### Table of substitution energy, change in volume per atom and distance to the site's neighbours for antimony-doped crystals

The table below gives the substitution energy, change in volume per atom and distance to the site's neighbours of 14 antimony-doped crystals, calculated with MACE-MPA-0 in MACE 0.3.16.

| crystal | crystal structure | defect | substitution energy (eV) | change in volume (%) | mean distance to neighbours (Å) |
|---|---|---|---|---|---|
| KMgF3 | cubic perovskite | Sb-doped, cell of 40 atoms | 6.422 | 6.5 | 2.21 |
| SiGeO4 | P-42_1m | Sb-doped, cell of 24 atoms | 2.067 | 5.2 | 2.00 |
| Si3SnO8 | C2/m | Sb-doped, cell of 36 atoms | 4.987 | 4.6 | 1.99 |
| MgSiN2 | Pna2_1 | Sb-doped, cell of 32 atoms | 4.750 | 4.2 | 2.00 |
| TiFe4Si3 | P4/mmm | Sb-doped, cell of 32 atoms | 2.939 | 2.8 | 2.48 |
| PdPtS2 | Pmm2 | Sb-doped, cell of 32 atoms | 0.835 | 2.3 | 2.63 |
| InP | rock salt | Sb-doped, cell of 32 atoms | 0.331 | 2.2 | 2.92 |
| ZrSeF2 | P4/mmm | Sb-doped, cell of 32 atoms | 5.276 | 1.5 | 2.26 |
| Ir3RuO8 | Cmmm | Sb-doped, cell of 24 atoms | -1.360 | 1.5 | 2.04 |
| CdSnAs2 | I-42d | Sb-doped, cell of 32 atoms | 0.577 | 0.5 | 2.69 |
| GeSn2Te4 | P-1 | Sb-doped, cell of 35 atoms | 0.192 | 0.4 | 3.10 |
| SiSn | P3m1 | Sb-doped, cell of 24 atoms | 0.175 | 0.0 | 2.70 |
| NaSn5 | P-42_1m | Sb-doped, cell of 24 atoms | -0.051 | -0.1 | 3.43 |
| MgZn3TeS3 | P3m1 | Sb-doped, cell of 32 atoms | 1.249 | -0.4 | 2.58 |

There is a general tendency for the change in volume per atom to be larger where the substitution energy is higher. This does not hold for Sb-doped MgZn3TeS3 and Sb-doped Ir3RuO8. The substitution energy of Sb-doped MgZn3TeS3 is higher, at 1.249 eV against -1.360 eV, but its change in volume per atom is smaller, at -0.4 % against 1.5 %. Another exception is Sb-doped ZrSeF2, whose substitution energy of 5.276 eV is higher than that of Sb-doped SiGeO4 (2.067 eV), while its change in volume per atom (1.5 %) is nonetheless smaller than the value for Sb-doped SiGeO4 (5.2 %). The substitution energy ranges from -1.360 eV for Sb-doped Ir3RuO8 to 6.422 eV for Sb-doped KMgF3.

All defects considered here are neutral. Their energies are given for atoms exchanged with the pure elements.